We start with a table of 7 molybdenum-doped crystals. Its columns show the maximum atomic spin moment and gap between filled and empty levels, each calculated with Quantum ESPRESSO 7.5 at the PBEsol level.

```
crystal   crystal structure                      defect  max. spin moment of an atom (μB)  gap between filled and empty levels (eV)
V2AlAuO7                 C2  Mo-doped, cell of 33 atoms                             0.153                                      0.00
LaYTa2O8                 C2  Mo-doped, cell of 48 atoms                             0.424                                      0.34
TiO2                 rutile  Mo-doped, cell of 48 atoms                             0.678                                      0.00
LiV2O5                 Pnma  Mo-doped, cell of 32 atoms                             0.781                                      0.00
Sr2NiWO6               I4/m  Mo-doped, cell of 40 atoms                             1.573                                      0.56
V2CoO6                 C2/m  Mo-doped, cell of 27 atoms                             2.171                                      0.00
MnWO4                  P2/c  Mo-doped, cell of 24 atoms                             3.866                                      0.23
```

Sorting the table by maximum atomic spin moment does not put the gap between filled and empty levels into any recognisable order. The maximum atomic spin moment ranges from 0.153 μB for Mo-doped V2AlAuO7 up to 3.866 μB for Mo-doped MnWO4.